# Selected crystals that contain beryllium and their calculated shortest interatomic distance and minimum direct gap

Calculations with PBEsol in the unnamed plane-wave code provided the shortest interatomic distance and minimum direct gap of the 9 crystals that contain beryllium collected in the following table. The mean atomic mass requires no calculation of the crystal, since it is fixed by the chemical formula.

```
crystal             shortest distance (Å)  minimum direct gap (eV)  mean atomic mass (u)
Be2C (Fm-3m)                        1.867                      4.1                  10.0
Be3N2 (P6_3/mmc)                    1.638                      4.7                  11.0
BeS (P4/nmm)                        2.113                      3.4                  20.5
BeSe (zinc blende)                  2.221                      4.3                  44.0
BeS (wurtzite)                      2.094                      5.0                  20.5
BeS (zinc blende)                   2.095                      5.5                  20.5
Be5Pt (F-43m)                       2.093                      0.8                  40.0
BeBr2 (Ibam)                        2.182                      5.4                  56.3
BeTe (zinc blende)                  2.427                      3.6                  68.3
```

Crystals with a larger shortest interatomic distance generally have a higher mean atomic mass as well, although the relation is not strict. BeS (P4/nmm) and Be5Pt do not follow the tendency. The shortest interatomic distance is 2.113 Å for BeS (P4/nmm) and 2.093 Å for Be5Pt, so larger for BeS (P4/nmm), while the mean atomic mass of BeS (P4/nmm) (20.5 u) is lower than that of Be5Pt (40.0 u).